The table below covers 8 films that contain platinum. For each one it gives the net spin moment per atom and work function as I computed them with PBEsol in VASP 6.6.1.

| crystal | crystal structure | film | net moment per atom (μB) | work function (eV) |
|---|---|---|---|---|
| Ni3PdPt(100) | – | 7 Å, Pt at the surface | 0.6 | 5.39 |
| MnPt3(111) | Cu3Au type | 11.2 Å | 1.1 | 5.32 |
| FeCoPt(11-20) | P3m1 | 6.6 Å | 1.7 | 4.73 |
| Al2CoPt(001) | P2_1 | 14.2 Å | 0.1 | 4.67 |
| Fe3Co5Pt2(110) | – | 10 Å, Pt at the surface | 1.7 | 5.49 |
| Co2NiPt3(100) | C2/m | 13.1 Å | 0.9 | 5.48 |
| Fe6AuPt(111) | – | 8 Å, Au at the surface | 2.1 | 5.03 |
| Co2Ni2PtRu(001) | – | 10 Å, Ru at the surface | 1.1 | 5.00 |

I can't see any clear relation between the net spin moment per atom and the work function in this table. Taking only the 3 crystals that contain iron, the average net spin moment per atom is 1.8 μB. The remaining crystals average 0.8 μB.